### Elastic constant C13 and degree of spin polarisation near the Fermi level of crystals of space group P4/mmm

For 12 crystals of space group P4/mmm, elastic constant C13 and degree of spin polarisation near the Fermi level as calculated with r2SCAN using the unnamed code.

| crystal | C13 (GPa) | degree of spin polarisation (%) |
|---|---|---|
| Gd4BiSbO4 | 36.58 | 2.65 |
| CrMoC2 | 111.44 | 19.24 |
| Mn4Co3Ni | 137.49 | 83.67 |
| Sc2GaCo | 74.53 | 15.94 |
| Gd4BiSbN4 | 33.76 | 55.46 |
| Sc2AlCo | 73.59 | 12.18 |
| Ba2TiRuO6 | 122.10 | 83.59 |
| FeNiPd2 | 162.57 | 60.89 |
| TaAlCo2 | 151.70 | 90.15 |
| Mn4Co3Pd | 129.77 | 72.73 |
| V2AlFe3 | 128.77 | 66.27 |
| Mn4Co3Pt | 143.81 | 82.47 |

Crystals with a higher degree of spin polarisation near the Fermi level mostly have a higher elastic constant C13. For Ba2TiRuO6 the degree of spin polarisation near the Fermi level is higher than for FeNiPd2 (83.59 %, 60.89 %), but the elastic constant C13 is lower (122.10 GPa, 162.57 GPa). Degree of spin polarisation near the Fermi level ranges from 2.65 % for Gd4BiSbO4 to 90.15 % for TaAlCo2. 3 crystals contain manganese. Their mean degree of spin polarisation near the Fermi level is 79.62 %, that of the others 45.15 %. Some of these crystals exist only on paper, and calculations of this kind cannot tell whether they can be made.